This table lists the lattice thermal conductivity at 300 K and formation energy of 7 crystals of space group P-3m1, calculated with PET-OMAD-S in UPET 0.3.1.

```json
[
  {"crystal": "Ca2MgS3", "lattice thermal conductivity at 300 K (W/(m K))": 10.6, "formation energy (eV/atom)": -1.963},
  {"crystal": "SrMg2As2", "lattice thermal conductivity at 300 K (W/(m K))": 6.4, "formation energy (eV/atom)": -0.963},
  {"crystal": "CaMg2As2", "lattice thermal conductivity at 300 K (W/(m K))": 5.3, "formation energy (eV/atom)": -0.946},
  {"crystal": "BaMg2As2", "lattice thermal conductivity at 300 K (W/(m K))": 4.7, "formation energy (eV/atom)": -0.937},
  {"crystal": "Ca2MgTe3", "lattice thermal conductivity at 300 K (W/(m K))": 4.2, "formation energy (eV/atom)": -1.375},
  {"crystal": "CaZn2As2", "lattice thermal conductivity at 300 K (W/(m K))": 4.0, "formation energy (eV/atom)": -0.652},
  {"crystal": "SrMg2Bi2", "lattice thermal conductivity at 300 K (W/(m K))": 3.6, "formation energy (eV/atom)": -0.619}
]
```

Of the crystals listed, Ca2MgS3 has the highest lattice thermal conductivity at 300 K (10.6 W/(m K)) and SrMg2Bi2 the lowest (3.6 W/(m K)). Crystals with a higher lattice thermal conductivity at 300 K tend to have a lower formation energy, although the relation is not strict. CaMg2As2 and Ca2MgTe3 run against the tendency: with a lattice thermal conductivity at 300 K of 5.3 W/(m K) against 4.2 W/(m K), CaMg2As2 has the higher lattice thermal conductivity at 300 K, whereas its formation energy, -0.946 eV/atom against -1.375 eV/atom, is higher. For CaMg2As2 5.3 W/(m K), SrMg2As2 6.4 W/(m K), BaMg2As2 4.7 W/(m K), where one element descends its group, the lattice thermal conductivity at 300 K follows no single direction.